Here are 6 crystals of space group I-42m together with their refractive index at 589 nm, formation energy and extinction coefficient at 589 nm. These values are calculated, not measured: the method is r2SCAN, and the program is VASP.

```
crystal     refractive index at 589 nm  formation energy (eV/atom)  extinction coefficient at 589 nm
ZnBePb2As4                       3.500                       -0.11                              2.02
Cu2HgGeTe4                       3.078                       -0.15                              1.27
ZnBeSn2As4                       4.235                       -0.26                              1.15
CdCu2SiTe4                       3.250                       -0.24                              0.92
ZnCu2GeSe4                       2.725                       -0.44                              0.72
ZnBeSi2As4                       3.634                       -0.26                              0.33
```

If we sort by formation energy, ZnBePb2As4 comes out on top with -0.11 eV/atom and ZnCu2GeSe4 ends up last with -0.44 eV/atom. Now compare formation energy with extinction coefficient at 589 nm. On the whole, the crystals with a higher formation energy are also the ones whose extinction coefficient at 589 nm is higher. An exception appears with CdCu2SiTe4 and ZnBeSn2As4. Although CdCu2SiTe4 has the higher formation energy (-0.24 eV/atom against -0.26 eV/atom), its extinction coefficient at 589 nm of 0.92 is lower than the 1.15 of ZnBeSn2As4.